We begin with a table of 12 crystals that contain zirconium and their mean nearest-neighbour distance, formation energy and effective electron mass. The values come from calculations with SCAN, carried out in VASP.

```
crystal     structure  mean nearest-neighbour distance (Å)  formation energy (eV/atom)  electron mass (mₑ)
ZrHf2TiO8         I-4                                1.964                       −3.74               2.865
ZrHfTiGeO8        I-4                                1.871                       −3.25               2.491
BaZrAl2O6         R32                                1.992                       −3.26               1.587
SrZrAl2O6         R32                                1.955                       −3.39               1.412
BaCaZr2O6        Amm2                                2.159                       −3.61               0.741
Ba2ZrTiO6       Fm-3m                                2.182                       −3.59               0.657
Ba2ZrHfO6      P4/mmm                                2.253                       −3.73               0.521
SrCaZr2O6      P4/mmm                                2.229                       −3.56               0.517
Sr2ZrHfO6       Fm-3m                                2.222                       −3.68               0.499
Zr2CdHgS6         R32                                2.495                       −1.16               0.428
Sr2ZrSnO6       Fm-3m                                2.212                       −3.10               0.383
Sr2ZrPbO6       Fm-3m                                2.246                       −2.75               0.374
```

The effective electron mass ranges from 0.374 mₑ for Sr2ZrPbO6 to 2.865 mₑ for ZrHf2TiO8. If we compare the effective electron mass with the mean nearest-neighbour distance, we see a general tendency for a larger effective electron mass to come with a smaller mean nearest-neighbour distance. An exception is Ba2ZrHfO6. Its effective electron mass (0.521 mₑ) is larger than that of Sr2ZrSnO6 (0.383 mₑ), while its mean nearest-neighbour distance (2.253 Å) is larger than that of Sr2ZrSnO6 (2.212 Å).